### Formation energy and volume per atom of crystals that contain arsenic

The table lists the formation energy and volume per atom of 13 crystals that contain arsenic, all calculated with LDA in CP2K 2026.2. Some of these crystals exist only on paper, and calculations of this kind do not show whether all of them can be made.

\begin{tabular}{lrrr}
\hline
crystal & structure & formation energy (eV/atom) & volume per atom (Å³) \\
\hline
AlGaAsP & Pm & -0.466 & 21.0 \\
Sb2As2Te3Se3 & Pm & -0.057 & 27.6 \\
CaAgAs & P-62m & -0.868 & 20.0 \\
Al4As3P & Amm2 & -0.529 & 21.7 \\
LaCuAs2 & P4/nmm & -0.899 & 19.8 \\
Sc4AsP3 & Pm-3m & -1.592 & 18.0 \\
Ga2In2As3P & R3m & -0.253 & 24.2 \\
AlGa2AsP4 & P-4m2 & -0.169 & 20.8 \\
AlIn2AsN2 & P3m1 & -0.269 & 16.7 \\
CdSiAs2 & Aem2 & -0.052 & 23.4 \\
Al4Sb3As & Amm2 & -0.246 & 26.8 \\
Ga4SbAs2P & R3m & -0.268 & 22.9 \\
Ga5In3As8 & Cm & -0.268 & 24.2 \\
\hline
\end{tabular}

- At the top of the range in formation energy stands CdSiAs2 with -0.052 eV/atom. At the bottom stands Sc4AsP3 with -1.592 eV/atom.
- On the whole, the formation energy grows with the volume per atom: where the volume per atom is larger, the formation energy is mostly higher too.
- One exception involves Ga5In3As8 and AlGa2AsP4. Although Ga5In3As8 has the larger volume per atom, with 24.2 Å³ against 20.8 Å³, its formation energy of -0.268 eV/atom is lower than that of AlGa2AsP4, -0.169 eV/atom.